Point defects in crystals that contain chromium: change in volume per atom and distance to the site's neighbours

This table reports calculated change in volume per atom and distance to the site's neighbours for 12 point defects in crystals that contain chromium. The calculations were made with SevenNet-0 in SevenNet.

```
crystal  crystal structure                                            defect  change in volume (%)  mean distance to neighbours (Å)
LiCrO2                C2/m                         F-doped, cell of 32 atoms                  1.05                           2.1921
TiCrB4              P6/mmm                        Mg-doped, cell of 24 atoms                  0.60                           2.3722
Sr3CrN3             P6_3/m                        Co-doped, cell of 28 atoms                 -0.89                           1.8060
CrCuSe2                R3m                                          14.3% Co                 -0.16                           2.3907
CrMoC2            P6_3/mmc                                          12.5% Co                 -0.50                           2.1041
NaCrS2                R-3m                                           7.14% P                 -0.08                           2.3939
Cr2Se3                 R-3                                          12.5% Co                 -3.45                           2.4788
CrCuS2                 R3m  14.3% Co, +3% biaxial strain in the (0001) plane                 -1.04                           2.3947
CrF2                P2_1/c  12.5% O, −1.2% biaxial strain in the (100) plane                 -6.10                           1.9252
Cr2AlC            P6_3/mmc                        Ga-doped, cell of 32 atoms                 -0.04                           2.7536
LaCrO3                R-3c                        Fe-doped, cell of 30 atoms                  0.31                           2.0214
CrSb2               I4/mcm                        Sn-doped, cell of 24 atoms                 -0.17                           2.9088
```

At 2.9088 Å, the distance to the site's neighbours of Sn-doped CrSb2 is the largest in the set. The smallest distance to the site's neighbours belongs to Co-doped Sr3CrN3, with 1.8060 Å. No clear trend links the changes in volume per atom in the table to the distances to the site's neighbours.